The numbers below are calculated, not measured: bulk modulus, Young's modulus and mean nearest-neighbour distance for 17 crystals of space group Cm, obtained with PET-OMat-S in UPET.

| crystal | bulk modulus (GPa) | Young's modulus (GPa) | mean nearest-neighbour distance (Å) |
|---|---|---|---|
| GaIn7Sb7N | 38.21 | 46.1 | 2.654 |
| SiGe5Sn6 | 44.60 | 68.9 | 2.598 |
| Al2Ga2Sb3As | 49.91 | 75.0 | 2.591 |
| Si3Ge8Sn2Pb | 51.59 | 82.0 | 2.499 |
| Zn4Be2Te3Se3 | 52.54 | 73.2 | 2.429 |
| Mg2ZnHgS4 | 55.79 | 55.7 | 2.431 |
| GaIn2AsP2 | 57.49 | 81.2 | 2.499 |
| Cu3Sn2Sb2 | 67.98 | 44.9 | 2.703 |
| Al3GaIn2P6 | 72.25 | 102.5 | 2.408 |
| MgZnCd2Co2O6 | 109.94 | 79.2 | 2.031 |
| Al3Ga3As2N4 | 114.64 | 147.4 | 2.047 |
| AlNiCu | 142.00 | 138.4 | 2.475 |
| Ni7IrSi8 | 170.48 | 183.8 | 2.305 |
| Al4GaInN6 | 173.27 | 257.4 | 1.922 |
| NiCu2Pt | 178.92 | 167.3 | 2.566 |
| MnFe2CoB2 | 181.12 | 303.1 | 2.135 |
| Hf2CoNiPt2Si4 | 181.13 | 185.0 | 2.436 |

As a rough rule, crystals with a higher Young's modulus here also tend to have a higher bulk modulus, though not in every case. For Al2Ga2Sb3As and Cu3Sn2Sb2, the Young's modulus is 75.0 GPa and 44.9 GPa, and the bulk modulus is 49.91 GPa and 67.98 GPa. Here the crystal with the higher Young's modulus has the lower bulk modulus, against the tendency. If you take the 3 entries that contain antimony, their Young's modulus averages 55.3 GPa. For the others the average is 137.5 GPa.